### Table of lattice parameter c, density and band gap for crystals of space group Fmm2 that contain fluorine

Listed here are 6 crystals of space group Fmm2 that contain fluorine together with their lattice parameter c, density and band gap, each obtained from a PBEsol calculation in the unnamed plane-wave code.

| crystal | c (Å) | density (g/cm³) | band gap (eV) |
|---|---|---|---|
| Cs2PtH3F3 | 8.802 | 5.102 | 2.51 |
| Cs2PtI3F3 | 11.672 | 5.098 | 0.28 |
| Cs2PtBr3F3 | 10.216 | 4.923 | 1.56 |
| Cs2PtCl3F3 | 9.757 | 4.495 | 2.01 |
| Cd3Br3ClF2 | 11.252 | 4.169 | 1.93 |
| Cd3BrCl3F2 | 10.629 | 3.779 | 2.27 |

- The lattice parameter c ranges from 8.802 Å for Cs2PtH3F3 to 11.672 Å for Cs2PtI3F3.
- The band gap and the lattice parameter c tend to move in opposite directions: a larger band gap usually comes with a smaller lattice parameter c.
- For Cd3Br3ClF2 (band gap 1.93 eV, lattice parameter c 11.252 Å) and Cs2PtBr3F3 (band gap 1.56 eV, lattice parameter c 10.216 Å), the tendency fails: the larger band gap belongs to Cd3Br3ClF2, yet its lattice parameter c is larger.
- The series Cs2PtCl3F3 9.757 Å, Cs2PtBr3F3 10.216 Å, Cs2PtI3F3 11.672 Å replaces one element by the next heavier one in its group, and the lattice parameter c increases each time.